Table of formation energy and mean nearest-neighbour distance for crystals that contain silver

The 7 crystals that contain silver in the table come with their formation energy and mean nearest-neighbour distance. These are r2SCAN results from VASP.

<table>
<tr><th>crystal</th><th>formation energy (eV/atom)</th><th>mean nearest-neighbour distance (Å)</th></tr>
<tr><td>CuAg2Sn (Pmm2)</td><td>0.0841</td><td>2.8395</td></tr>
<tr><td>Ag3SCl (R3)</td><td>−0.3111</td><td>2.5439</td></tr>
<tr><td>CsAgO (Cmcm)</td><td>−0.8623</td><td>2.3618</td></tr>
<tr><td>In3AgAs2Te2 (P-4m2)</td><td>−0.3726</td><td>2.7036</td></tr>
<tr><td>Ti3Ag (Pm-3n)</td><td>0.0182</td><td>2.6362</td></tr>
<tr><td>YAgO2 (P6_3/mmc)</td><td>−2.5354</td><td>2.1118</td></tr>
<tr><td>Ga2CuAgO4 (P-6m2)</td><td>−1.4941</td><td>1.9552</td></tr>
</table>

Crystals with a larger mean nearest-neighbour distance mostly have a higher formation energy as well. The tendency does not hold for In3AgAs2Te2 compared with Ag3SCl. In3AgAs2Te2 has the larger mean nearest-neighbour distance, 2.7036 Å against 2.5439 Å. Its formation energy of −0.3726 eV/atom is still lower than the −0.3111 eV/atom of Ag3SCl. Among the entries, 3 contain oxygen. Their formation energy averages −1.6306 eV/atom, while the other crystals average −0.1454 eV/atom. The formation energy ranges from −2.5354 eV/atom for YAgO2 to 0.0841 eV/atom for CuAg2Sn.